The formation energy and mean nearest-neighbour distance in this table belong to 20 crystals that contain magnesium and result from calculations with LDA in VASP 6.6.1. Note the difference in origin: the calculations give the other values, while the formula gives the mean atomic mass.

| crystal | structure | formation energy (eV/atom) | mean atomic mass (u) | mean nearest-neighbour distance (Å) |
|---|---|---|---|---|
| MgAu3 | Cu3Au type | -0.424 | 153.8 | 2.86 |
| MgZnCdHg3Te6 | P1 | -0.321 | 130.8 | 2.70 |
| MgIn3 | Cu3Au type | -0.074 | 92.2 | 3.19 |
| MgSn2Br6 | P-31m | -1.222 | 82.3 | 2.71 |
| Mg3CdSe3S | R3m | -1.120 | 56.8 | 2.49 |
| Mg2CdCu | Heusler | -0.067 | 56.1 | 2.80 |
| Mg6TeSe5 | R3 | -1.170 | 55.7 | 2.56 |
| MgZn2As2P4 | P-42m | 0.046 | 47.6 | 2.44 |
| Mg3Cd | Cu3Au type | -0.078 | 46.3 | 3.07 |
| Na2MgCd | P6_3/mmc | -0.001 | 45.7 | 3.01 |
| Mg2ZnAs2P4 | P-42m | -0.030 | 43.1 | 2.46 |
| Sr2MgTeO6 | P4/mmm | -2.500 | 42.3 | 2.05 |
| MgSc4CdS8 | F-43m | -1.808 | 40.9 | 2.47 |
| MgGaInO4 | R3m | -2.384 | 39.0 | 1.97 |
| SrMg4Al | P-6m2 | 0.031 | 35.3 | 3.00 |
| MgZn2O3 | Cm | -2.150 | 33.8 | 1.95 |
| Mg6ZnS7 | I-4m2 | -1.420 | 31.1 | 2.40 |
| MgTiN2 | I-42d | -1.516 | 25.0 | 1.95 |
| Mg8S3O5 | C2 | -2.266 | 23.2 | 2.04 |
| MgAl2O4 | spinel | -3.418 | 20.3 | 1.91 |

Of all entries, MgIn3 shows the largest mean nearest-neighbour distance (3.19 Å) and MgAl2O4 the smallest (1.91 Å). In general, a larger mean nearest-neighbour distance goes with a higher formation energy in this table. The tendency breaks for MgAu3 and MgZn2As2P4. With 2.86 Å against 2.44 Å, the mean nearest-neighbour distance of MgAu3 is larger, yet its formation energy (-0.424 eV/atom) is lower than that of MgZn2As2P4 (0.046 eV/atom). With mean nearest-neighbour distances of 2.44 Å and 2.40 Å, MgZn2As2P4 and Mg6ZnS7 are close in mean nearest-neighbour distance, yet their formation energies (0.046 eV/atom against -1.420 eV/atom) are clearly apart.